### The mean nearest-neighbour distance and density of crystals of space group R3m that contain germanium

In this example, the chgnet package and CHGNet 0.3.0 were used to calculate the mean nearest-neighbour distance and density for 9 crystals of space group R3m that contain germanium, and the results are collected in the table below. Strictly speaking, the mean atomic mass is not a result of these calculations but a value that follows from the formula.

```
crystal   mean nearest-neighbour distance (Å)  density (g/cm³)  mean atomic mass (u)
GeTe                                   2.9875            6.122                 100.1
GeSnTeS                                2.8641            5.492                  87.8
Si3Ge4Sn                               2.4627            4.302                  61.7
Si3Ge                                  2.3787            3.073                  39.2
Si4Ge                                  2.3793            2.918                  37.0
Si2GeC                                 2.0191            4.007                  35.2
Si6Ge                                  2.3737            2.743                  34.4
Si7Ge                                  2.3697            2.687                  33.7
Si2GeN4                                1.8656            4.820                  26.4
```

Among these crystals, GeTe has the largest mean nearest-neighbour distance (2.9875 Å). The smallest value, 1.8656 Å, is found for Si2GeN4. As a general pattern, the mean nearest-neighbour distance tends to be larger where the mean atomic mass is higher. Some crystals may not follow it. Looking closely, Si3Ge and Si4Ge do not fit the pattern. The mean atomic mass is 39.2 u for Si3Ge and 37.0 u for Si4Ge, while the mean nearest-neighbour distance is 2.3787 Å for Si3Ge and 2.3793 Å for Si4Ge, so the mean nearest-neighbour distance of Si3Ge is smaller.